## Calculated density, elastic constant C12, mean nearest-neighbour distance and maximum zone-centre phonon frequency without LO shift for crystals of space group R-3m

The table below lists the density, elastic constant C12, mean nearest-neighbour distance and maximum zone-centre phonon frequency without LO shift of 13 crystals of space group R-3m, all of which I calculated with PET-OMAD-S in UPET.

```
crystal     density (g/cm³)  C12 (GPa)  mean nearest-neighbour distance (Å)  max. phonon at Γ, no LO shift (cm⁻¹)
YTlTe2                 6.92         18                                 3.14                                176.03
ScAlBi2                7.84         40                                 2.94                                181.68
Zn3In2                 7.09         44                                 2.68                                202.51
CsLaS2                 4.44         25                                 3.05                                220.70
Mg7Te6Se               4.83         28                                 2.91                                273.50
Zr2AlRh4Pb            10.45        148                                 2.64                                329.77
InWO2                 10.21        127                                 2.30                                572.86
Y2Sc3N5                5.13         94                                 2.30                                617.10
LaCuO2                 5.41        108                                 1.95                                626.02
Sc8AlInN10             4.84         99                                 2.21                                658.60
AlW2C                 12.93        195                                 2.30                                732.97
ZnSiN2                 5.93        145                                 1.98                                733.05
SnN3                   6.22         98                                 1.67                                978.85
```

Where one crystal has a higher maximum zone-centre phonon frequency without LO shift than another, its elastic constant C12 is usually higher too. Compare SnN3 and Zr2AlRh4Pb. Although the maximum zone-centre phonon frequency without LO shift of SnN3 (978.85 cm⁻¹) is higher than that of Zr2AlRh4Pb (329.77 cm⁻¹), the elastic constant C12 of SnN3 (98 GPa) is lower than that of Zr2AlRh4Pb (148 GPa). I find the highest elastic constant C12 for AlW2C and the lowest for YTlTe2, at 195 GPa and 18 GPa respectively.